In a series of VASP 6.6.1 calculations with PBE, the formation energy and maximum atomic spin moment were determined for 6 crystals of space group Pm that contain bismuth, and the table summarizes the outcome. The mean atomic mass is included for comparison. It follows from the formula and is not an outcome of the calculations.

\begin{tabular}{lrrr}
\hline
crystal & formation energy (eV/atom) & max. spin moment of an atom (μB) & mean atomic mass (u) \\
\hline
Li2CdNi11Bi7 & 0.050 & 0.00 & 106 \\
MnCoBiSb3 & -0.016 & 2.54 & 115 \\
SrFe2Bi2 & 0.103 & 2.70 & 123 \\
MnCoBi2Sb2 & 0.050 & 2.75 & 129 \\
Mn2Rh2Bi3Sb & -0.076 & 3.72 & 133 \\
MnCoBi3Sb & 0.116 & 3.01 & 144 \\
\hline
\end{tabular}

The maximum atomic spin moment spans a range from 0.00 μB for Li2CdNi11Bi7 up to 3.72 μB for Mn2Rh2Bi3Sb. On the whole, the maximum atomic spin moment is larger where the mean atomic mass is higher, even if not every pair of crystals follows this pattern. Not all crystals follow the trend, as MnCoBi3Sb and Mn2Rh2Bi3Sb show. The mean atomic mass is higher for MnCoBi3Sb (144 u versus 133 u), but the maximum atomic spin moment of MnCoBi3Sb, 3.01 μB, is smaller than that of Mn2Rh2Bi3Sb, 3.72 μB.